Computed minimum direct gaps for crystals that contain silicon

In this section I turn to 10 crystals that contain silicon. Their minimum direct gaps, as listed below, come from calculations with PBE0 that I carried out in VASP 6.6.1. I did not relax the structures with the method used for the properties but beforehand, with PBE. The mean atomic mass in the table is not a result of the calculations. It follows directly from the chemical formula.

| crystal | mean atomic mass (u) | minimum direct gap (eV) |
|---|---|---|
| Si3N4 (P6_3/m) | 20.0 | 6.65 |
| Mg2SiO4 (spinel) | 20.1 | 7.40 |
| TiSi2O6 (C222) | 22.2 | 6.67 |
| SiGeO4 (P2_1) | 27.5 | 6.66 |
| Si4SnC5 (I-4m2) | 29.1 | 2.84 |
| ZrSiO4 (P-3m1) | 30.6 | 6.22 |
| Ge2SiN4 (P2_1/m) | 32.8 | 4.87 |
| Zr2SiGeO8 (Cmm2) | 34.3 | 4.95 |
| SiGe5N8 (I-4) | 35.9 | 4.17 |
| Si2PbN4 (I-42d) | 45.6 | 2.96 |

The largest minimum direct gap in the table belongs to Mg2SiO4 and the smallest to Si4SnC5. A larger minimum direct gap goes, in most cases, with a lower mean atomic mass.

Consider Zr2SiGeO8 and Si4SnC5. The minimum direct gap is 4.95 eV for Zr2SiGeO8 and 2.84 eV for Si4SnC5, so Zr2SiGeO8 has the larger minimum direct gap. Its mean atomic mass, however, is higher: 34.3 u, as against 29.1 u. TiSi2O6 and Si3N4 also run against the tendency: the minimum direct gap is 6.67 eV for TiSi2O6 and 6.65 eV for Si3N4, yet the mean atomic mass is 22.2 u for TiSi2O6 and 20.0 u for Si3N4, so the mean atomic mass of TiSi2O6 is higher. I have separated the 5 crystals that contain oxygen from the rest. Their mean minimum direct gap is 6.38 eV, against 4.30 eV for the others.